What follows is a table of band gap, electron affinity, mean nearest-neighbour distance and surface energy for 13 films that contain oxygen, computed with r2SCAN in the unnamed plane-wave code.

```
crystal	crystal structure	film	band gap (eV)	electron affinity (eV)	mean nearest-neighbour distance (Å)	surface energy (J/m²)
Nb2Cu3O8(001)	P-1	11.5 Å	0.83	6.7	1.881	1.0
TaVO5(010)	P2_1/m	7.5 Å	2.01	4.9	1.759	0.6
ZnO(110)	P4_2/mnm	9.8 Å	1.53	4.5	1.898	1.1
ZrGe2O6(10-10)	P-31m	12.7 Å	3.40	4.0	1.861	1.7
NbGaO4(001)	P2/c	12.4 Å	3.11	4.0	1.895	1.4
NbAlO4(010)	Pbcn	11.3 Å	3.18	3.9	1.831	1.2
Mg3ZnO4(11-20)	R-3m	7.5 Å	1.88	2.9	2.029	2.3
Na3VO4(100)	I-42m	12.5 Å	2.97	2.7	1.906	0.9
LiNbO3(0001)	R-3	14.2 Å	4.44	2.6	1.921	0.3
LaNbO4(110)	C2/c	4.9 Å	4.83	2.3	1.919	1.0
ZrO2(100)	P4_2/nmc	21.7 Å	4.03	2.0	2.048	1.3
KSrCO3F(11-20)	P-6m2	7.8 Å	4.21	1.5	1.824	0.5
CaSO4(001)	Cmcm	10.5 Å	6.32	1.1	1.618	0.4
```

The band gap ranges from 0.83 eV for Nb2Cu3O8(001) up to 6.32 eV for CaSO4(001). The band gap and the electron affinity mostly move in opposite directions here, with a larger band gap usually meaning a smaller electron affinity. The tendency does not hold for ZrGe2O6(10-10) and Na3VO4(100). Although ZrGe2O6(10-10) has a larger band gap (3.40 eV against 2.97 eV), its electron affinity (4.0 eV) is larger than that of Na3VO4(100) (2.7 eV).